Calculated transverse speed of sound, elastic constant C44 and density for crystals of space group I4/mmm

The table lists the transverse speed of sound, elastic constant C44 and density of 16 crystals of space group I4/mmm, as calculated with PBEsol in Quantum ESPRESSO. Values of the mean atomic mass derive from the formula rather than from the calculations.

| crystal | transverse speed of sound (km/s) | C44 (GPa) | mean atomic mass (u) | density (g/cm³) |
|---|---|---|---|---|
| TaNb7 | 1.896 | 24.35 | 103.91 | 9.84 |
| TiMo2 | 3.301 | 73.37 | 79.92 | 8.68 |
| Rb2HgO2 | 1.503 | 9.27 | 80.70 | 5.60 |
| HfTi2CN2 | 4.849 | 178.27 | 52.37 | 8.40 |
| Al2Ru | 4.538 | 174.69 | 51.68 | 6.28 |
| Ba2ZrO4 | 3.113 | 44.84 | 61.41 | 6.12 |
| BaO2 | 2.609 | 28.95 | 56.44 | 5.75 |
| Ti2VCN2 | 6.002 | 172.23 | 31.12 | 5.66 |
| K2MgI4 | 1.236 | 2.70 | 87.16 | 3.56 |
| Sc2AlN3 | 6.266 | 182.94 | 26.49 | 4.25 |
| Al3Ag | 2.317 | 15.39 | 47.20 | 4.77 |
| K2CdH4 | 2.373 | 14.09 | 27.81 | 2.91 |
| YCo2Si2 | 4.102 | 120.23 | 52.59 | 6.16 |
| Ba2Hg | 1.317 | 10.01 | 158.42 | 6.17 |
| Zr3TiH8 | 2.349 | 29.76 | 27.47 | 5.39 |
| K2HgO2 | 1.791 | 10.84 | 62.16 | 4.95 |

Among the crystals listed, the transverse speed of sound is highest for Sc2AlN3 at 6.266 km/s and lowest for K2MgI4 at 1.236 km/s. Where the transverse speed of sound is higher, the elastic constant C44 is usually higher too. This does not hold for K2CdH4 and TaNb7. The transverse speed of sound of K2CdH4 is higher, 2.373 km/s against 1.896 km/s, while its elastic constant C44 is lower, 14.09 GPa against 24.35 GPa. Averaged over the 3 crystals that contain nitrogen, the transverse speed of sound is 5.706 km/s. Over the other crystals it is 2.496 km/s.